## Table of band gaps for crystals of space group P-4m2

The following table holds results for 10 crystals of space group P-4m2, namely their band gaps. These were computed with LDA in GPAW 26.7.0. The calculations start from structures that were relaxed earlier with PBEsol. The mean atomic mass follows from the formula of each crystal, so it is known before any calculation is run.

| crystal | band gap (eV) | mean atomic mass (u) |
|---|---|---|
| AlBN2 | 2.50 | 16.5 |
| Si3Ge | 0.35 | 39.2 |
| SiSnC2 | 1.10 | 42.7 |
| ZrSnC2 | 0.20 | 58.5 |
| HfTiNi2Si2 | 0.75 | 66.7 |
| AlBSb2 | 0.00 | 70.3 |
| NbGe2Sn | 0.00 | 89.2 |
| Lu2FeRuSi2 | 0.00 | 93.8 |
| Pt2NCl | 0.00 | 109.9 |
| NbW7 | 0.00 | 172.5 |

As a general tendency, the mean atomic mass and the band gap move in opposite directions: crystals whose mean atomic mass is higher usually have a smaller band gap. One exception is SiSnC2 compared with Si3Ge: its mean atomic mass is higher, 42.7 u against 39.2 u, but its band gap of 1.10 eV is larger than the 0.35 eV of Si3Ge.